## The formation energies of crystals of space group P3m1

For 12 crystals of space group P3m1, the table gives the formation energies as calculated with PBE in Quantum ESPRESSO 7.5. The column of mean atomic mass is derived from the formula rather than calculated. Calculations of this kind do not show whether all of these crystals can be made, and some exist only on paper.

\begin{tabular}{lrr}
\hline
crystal & mean atomic mass (u) & formation energy (eV/atom) \\
\hline
Ga5In3N8 & 50.3 & -0.1878 \\
CsInWMoO8 & 54.6 & -2.0367 \\
Al3Ga3SbAs5 & 65.5 & -0.3377 \\
Al2GaSb2P & 66.4 & -0.2385 \\
ZrTa3Nb4N8 & 69.9 & -1.1772 \\
BaGaGeH & 70.2 & -0.5098 \\
Ga2InBAs4 & 70.6 & -0.0156 \\
TaSi2Ge3 & 75.8 & 0.4273 \\
Si5Ge5Pb2 & 76.5 & 0.2159 \\
Ge3Sn7C2 & 89.4 & 0.5074 \\
AgRhIr2 & 148.8 & 0.1490 \\
In2Au2Bi & 166.5 & -0.1181 \\
\hline
\end{tabular}

The formation energy ranges from -2.0367 eV/atom for CsInWMoO8 to 0.5074 eV/atom for Ge3Sn7C2. Where the mean atomic mass is higher, the formation energy is mostly higher too. A counterexample is ZrTa3Nb4N8, whose mean atomic mass of 69.9 u is higher than the 50.3 u of Ga5In3N8, while its formation energy, -1.1772 eV/atom, is lower than the -0.1878 eV/atom found for Ga5In3N8. The mean formation energy is 0.1602 eV/atom for the 4 crystals that contain germanium and -0.4953 eV/atom for all others.